Band gaps in a set of crystals that contain phosphorus

This table holds calculated band gaps for 11 crystals that contain phosphorus. The method was HSEsol, run in VASP. Structural relaxation was done first, with r2SCAN, not with the method used for the values here. Unlike the other values, the mean atomic mass is simply worked out from the formula.

```
crystal	band gap (eV)	mean atomic mass (u)
In2PN (P3m1)	0.0	68.7
AlIn3Sb3P (P3m1)	0.0	96.0
NbP (I4_1md)	0.0	61.9
Ga5SbAs2P2 (R3m)	0.5	68.2
Cu3PSe4 (Pmn2_1)	1.1	67.2
Zn3P2 (P4_2/nmc)	1.1	51.6
MgBe2P2 (P-3m1)	1.2	20.9
Ga2In2AsP3 (Cm)	1.4	67.1
AlGa2In2P5 (R3m)	1.6	55.1
RuP3 (P-1)	1.9	48.5
GaAlP2 (I-42d)	2.2	39.7
```

Compare the mean atomic mass with the band gap. In most cases the crystal whose mean atomic mass is higher has the smaller band gap. Ga2In2AsP3 is an exception. Its mean atomic mass is higher than that of Zn3P2 (67.1 u against 51.6 u). Yet its band gap is larger: 1.4 eV against 1.1 eV.